Crystals of space group I4/mmm: c-axis Drude plasma energy, basal-plane product of resistivity and mean free path and volume per atom

This table covers 7 crystals of space group I4/mmm. For each of them it gives the c-axis Drude plasma energy, basal-plane product of resistivity and mean free path and volume per atom. The values come from PBE calculations run in VASP 6.6.1.

```
crystal,c-axis Drude plasma energy (eV),basal-plane product of resistivity and mean free path (×10⁻¹⁶ Ω m²),volume per atom (Å³)
Ni3Cu,5.008,7.5,11.124
VPt3,4.485,9.4,14.948
NiAg3,5.534,11.3,16.007
W2Mo,7.529,7.8,16.048
Sc2Si2B,4.972,22.6,18.326
LuPd2,4.938,14.1,18.635
BaRu2P2,2.568,21.4,20.061
```

Sorted by volume per atom, the table starts with Ni3Cu at 11.124 Å³. It ends with BaRu2P2 at 20.061 Å³. Crystals with a larger basal-plane product of resistivity and mean free path mostly have a larger volume per atom as well. VPt3 and W2Mo go against this tendency. VPt3 has the larger basal-plane product of resistivity and mean free path, 9.4 ×10⁻¹⁶ Ω m² against 7.8 ×10⁻¹⁶ Ω m². Yet its volume per atom is smaller, 14.948 Å³ against 16.048 Å³.